Below are the minimum direct gaps of 11 crystals that contain germanium. They were calculated with SIESTA, using optB88-vdW. The crystal structures had been relaxed with rev-vdW-DF2 before these calculations. The column for mean atomic mass was derived from the chemical formula, not calculated.

| crystal | structure | minimum direct gap (eV) | mean atomic mass (u) |
|---|---|---|---|
| Ge2SeS | P2_1/m | 1.12 | 64.1 |
| GeSnSeS | P2_1/m | 1.00 | 75.6 |
| Sc2Ge2Se5 | P-3m1 | 0.96 | 70.0 |
| Ge4Se3S | Pmc2_1 | 0.89 | 69.9 |
| ScGe2SbS5 | P3m1 | 0.88 | 52.5 |
| Sc2Ge2Te5 | P-3m1 | 0.77 | 97.0 |
| ScGe2SbSe5 | P3m1 | 0.75 | 78.5 |
| Ge2Sn2TeSe3 | Pm | 0.68 | 93.4 |
| GeSe | R3m | 0.58 | 75.8 |
| GeBiSbTe4 | R3m | 0.43 | 130.5 |
| Ge4Te3S | Pm | 0.38 | 88.2 |

Of all entries, the minimum direct gap of Ge2SeS was largest (1.12 eV), and that of Ge4Te3S was smallest (0.38 eV). As a tendency, the mean atomic mass was lower for crystals with a larger minimum direct gap. GeSnSeS and ScGe2SbS5 did not follow this tendency. GeSnSeS had the larger minimum direct gap of the two (1.00 eV against 0.88 eV), but its mean atomic mass of 75.6 u was higher than the 52.5 u of ScGe2SbS5. Averaged over the 4 crystals that contain tellurium, the minimum direct gap was 0.57 eV. For the remaining crystals the mean was 0.88 eV. It was not shown by calculations of this kind that all of these crystals can be made, and some exist only on paper.